Exercise: comparing density, volume per atom and formation energy across crystals that contain lanthanum

Let us work through a set of 8 crystals that contain lanthanum. Their density, volume per atom and formation energy were calculated with the unnamed plane-wave code at the r2SCAN level and are listed below.

```
crystal        structure  density (g/cm³)  volume per atom (Å³)  formation energy (eV/atom)
La7Pt3            P6_3mc             8.43                30.686                     -0.8492
ThLaZn4             Pmma             7.97                21.959                     -0.3296
LaYO3                R32             5.71                16.030                     -3.7176
ThLaIr6B4         P6/mmm            15.56                13.936                     -0.7271
La3Tl         Cu3Au type             7.92                32.558                     -0.3194
Na2La2Ti3O10      I4/mmm             4.94                12.416                     -3.2957
La2Al3BiO9         P-3m1             7.31                10.780                     -3.1445
LaNbInC           P6_3mc             7.46                19.953                     -0.3755
```

Now compare volume per atom with formation energy. On the whole, the crystals with a larger volume per atom are also the ones whose formation energy is higher. An exception appears with La7Pt3 and LaNbInC. Although La7Pt3 has the larger volume per atom (30.686 Å³ against 19.953 Å³), its formation energy of -0.8492 eV/atom is lower than the -0.3755 eV/atom of LaNbInC.

The volume per atom ranges from 10.780 Å³ for La2Al3BiO9 up to 32.558 Å³ for La3Tl. Splitting the table helps here. The 3 crystals that contain oxygen average 13.075 Å³ in volume per atom, while the rest average 23.818 Å³.